The table covers 11 crystals of space group R3m. Their density of states near the Fermi level and volume per atom were not measured but calculated, using r2SCAN+rVV10 as implemented in VASP. Unlike the other columns, the mean atomic mass came directly from the formula of each crystal.

| crystal | DOS within 0.2 eV of the Fermi level (states/eV per atom) | mean atomic mass (u) | volume per atom (Å³) |
|---|---|---|---|
| GaBSbAs | 0.33 | 69.3 | 19.67 |
| HfSiSnC | 0.51 | 84.3 | 17.18 |
| In2B3As4N | 0.18 | 57.6 | 16.17 |
| In2GeTe4 | 0.21 | 116.1 | 29.92 |
| GePbC2 | 0.34 | 76.0 | 15.28 |
| PdPtTe2 | 0.46 | 139.2 | 22.93 |
| BSbN2 | 0.21 | 40.1 | 10.52 |
| BSbAsP | 0.22 | 59.6 | 18.60 |
| AlBAsN | 0.14 | 31.7 | 12.75 |
| Ge3N2 | 0.23 | 49.2 | 13.62 |
| Si4Ge2SnC3 | 0.17 | 41.2 | 14.83 |

A larger volume per atom tended to go with a higher mean atomic mass in this table. Not every pair followed it. GaBSbAs had a larger volume per atom than HfSiSnC (19.67 Å³ against 17.18 Å³), but a mean atomic mass of 69.3 u, which was lower than the 84.3 u of HfSiSnC.